# Transverse speed of sound, Poisson's ratio, refractive index and longitudinal speed of sound across crystals of space group P31m

Below are 8 crystals of space group P31m with their transverse speed of sound, Poisson's ratio, refractive index and longitudinal speed of sound, each calculated with PBE using VASP.

| crystal | transverse speed of sound (km/s) | Poisson's ratio | long-wavelength refractive index | longitudinal speed of sound (km/s) |
|---|---|---|---|---|
| Al3Ga2InP6 | 3.645 | 0.258 | 3.050 | 6.4 |
| Li3Al2GaO6 | 3.867 | 0.266 | 1.813 | 6.8 |
| Al5InP6 | 3.925 | 0.269 | 2.928 | 7.0 |
| Si5PbC6 | 5.538 | 0.178 | 2.917 | 8.9 |
| Al5GaN6 | 5.659 | 0.243 | 2.177 | 9.7 |
| ScAl5N6 | 5.488 | 0.272 | 2.239 | 9.8 |
| ZrSi5C6 | 5.799 | 0.239 | 3.018 | 9.9 |
| Si5SnC6 | 6.309 | 0.177 | 2.763 | 10.1 |

ScAl5N6 has the highest Poisson's ratio in the table (0.272), and Si5SnC6 has the lowest (0.177). As a rule, a higher transverse speed of sound goes with a lower Poisson's ratio in this table.

ScAl5N6 runs against this: its transverse speed of sound is higher than that of Al3Ga2InP6 (5.488 km/s against 3.645 km/s), but its Poisson's ratio is higher (0.272 against 0.258). For Si5PbC6 and ScAl5N6, the transverse speed of sound is close (5.538 km/s, 5.488 km/s), while the Poisson's ratio is not (0.178, 0.272). The 3 crystals that contain carbon have a mean Poisson's ratio of 0.198, the others one of 0.262.